# Computed band gaps of crystals of space group R32

This table covers 11 crystals of space group R32. Their band gaps were obtained from calculations with rSCAN in VASP. The calculations start from structures that had already been relaxed with PBEsol. The mean atomic mass is determined by the formula and is independent of the calculations.

| crystal | band gap (eV) | mean atomic mass (u) |
|---|---|---|
| TaW2N3 | 0.0 | 98 |
| TaNb2N3 | 0.0 | 68 |
| ZrPbBi2O6 | 1.3 | 81 |
| GaIn3O6 | 2.0 | 51 |
| La2ZrPbO6 | 2.0 | 67 |
| Y2ZrPbO6 | 2.3 | 57 |
| Sc2ZrPbO6 | 2.8 | 48 |
| AlInO3 | 3.3 | 38 |
| YAlO3 | 4.9 | 33 |
| ScAlO3 | 5.0 | 24 |
| KBe2BO3F2 | 6.8 | 17 |

In most pairs of crystals, the one whose mean atomic mass is higher has the smaller band gap. One departure from the trend concerns ZrPbBi2O6 and TaNb2N3. The mean atomic mass is 81 u for ZrPbBi2O6 and 68 u for TaNb2N3, while the band gap is 1.3 eV and 0.0 eV respectively, so the band gap of ZrPbBi2O6 is larger. The band gap decreases steadily down the group in the series Sc2ZrPbO6 2.8 eV, Y2ZrPbO6 2.3 eV, La2ZrPbO6 2.0 eV.